Band gap, formation energy and effective hole mass of crystals of 5 elements: calculated values

Below, 11 crystals of 5 elements are listed together with their band gap, formation energy and effective hole mass, which were obtained from PBE calculations in GPAW.

| crystal | structure | band gap (eV) | formation energy (eV/atom) | hole mass (mₑ) |
|---|---|---|---|---|
| Al3In3SbAs2P3 | P31m | 0.31 | -0.2899 | 0.135 |
| MgZnCd2Te3Se | Pm | 0.91 | -0.6111 | 0.223 |
| Mg3Sn2PbSe3S3 | Cm | 0.57 | -0.8431 | 0.279 |
| CsRbCdSnI6 | Pm | 0.85 | -1.0718 | 0.311 |
| K3Nb2Ag6PS12 | I222 | 1.01 | -0.6372 | 0.548 |
| Y3ZnTlAsP3 | R3m | 0.97 | -0.8190 | 0.813 |
| K8Ag2Au2Bi3Sb | Cm | 0.95 | -0.4197 | 1.171 |
| ZrHfGeSnO6 | R3m | 3.18 | -2.4656 | 1.203 |
| ZrHf2Si4SnO16 | Immm | 2.14 | -2.5949 | 1.664 |
| ZrTiSiSnO8 | P-1 | 1.68 | -2.5378 | 1.879 |
| Hf4Ti2SiGeO16 | Pmmm | 1.50 | -2.8998 | 1.919 |

- Where the formation energy is higher, the effective hole mass is mostly smaller.
- An exception is found in K8Ag2Au2Bi3Sb and Mg3Sn2PbSe3S3: the formation energy of K8Ag2Au2Bi3Sb is higher (-0.4197 eV/atom against -0.8431 eV/atom), yet its effective hole mass is larger (1.171 mₑ against 0.279 mₑ).
- A mean formation energy of -2.6245 eV/atom is found for the 4 crystals that contain oxygen, compared with -0.6703 eV/atom for the rest.
- The formation energy ranges from -2.8998 eV/atom for Hf4Ti2SiGeO16 to -0.2899 eV/atom for Al3In3SbAs2P3.

No conclusion can be drawn from such calculations as to whether each of these crystals can be made, and some have been described only on paper.